We calculated the density of states near the Fermi level, maximum shift of a host atom, defect formation energy and outward shift of the neighbours of 8 point defects in crystals that contain ruthenium with PBEsol in VASP and list the results below.

```
crystal,crystal structure,defect,DOS within 0.4 eV of the Fermi level (states/eV per atom),max. shift of a host atom (Å),defect formation energy (eV),mean outward shift of neighbours (Å)
Al2CoRu,P4/mmm,"Al-on-Ru antisite, cell of 32 atoms",0.488,0.112,0.5,0.105
Al4CuRu,P4/mmm,"Ru-on-Cu antisite, cell of 24 atoms",0.342,0.112,-1.5,-0.001
LaRu2Si2,I4/mmm,"La vacancy, cell of 24 atoms",0.511,0.016,5.2,-0.004
Al2CuRu,Amm2,"Cu-on-Al antisite (next to 6 Cu and 2 Ru), cell of 24 atoms",0.357,0.069,0.9,-0.008
RuMoN2,P6_3/mmc,"Ru vacancy, cell of 31 atoms",0.620,0.134,-2.4,-0.009
Ir5Ru3,Amm2,"Ru-on-Ir antisite (site 3 of 3), cell of 32 atoms",0.982,0.013,-0.1,-0.009
IrRu,P4/mmm,"Ir vacancy, cell of 31 atoms",0.998,0.034,3.2,-0.025
PtRu2,Immm,"Ru-on-Pt antisite, cell of 27 atoms",0.916,0.043,0.3,-0.036
```

The density of states near the Fermi level broadly decreases as the outward shift of the neighbours increases across the table. The Al-on-Ru antisite in Al2CoRu is an exception: its outward shift of the neighbours is larger than that of the Ru-on-Cu antisite in Al4CuRu (0.105 Å against -0.001 Å), yet its density of states near the Fermi level is higher (0.488 states/eV per atom against 0.342 states/eV per atom). No crystal in the table exceeds the Al-on-Ru antisite in Al2CoRu in outward shift of the neighbours, at 0.105 Å, and none falls below the Ru-on-Pt antisite in PtRu2, at -0.036 Å.

The defects carry no charge, and their energies assume exchange of atoms with the pure elements.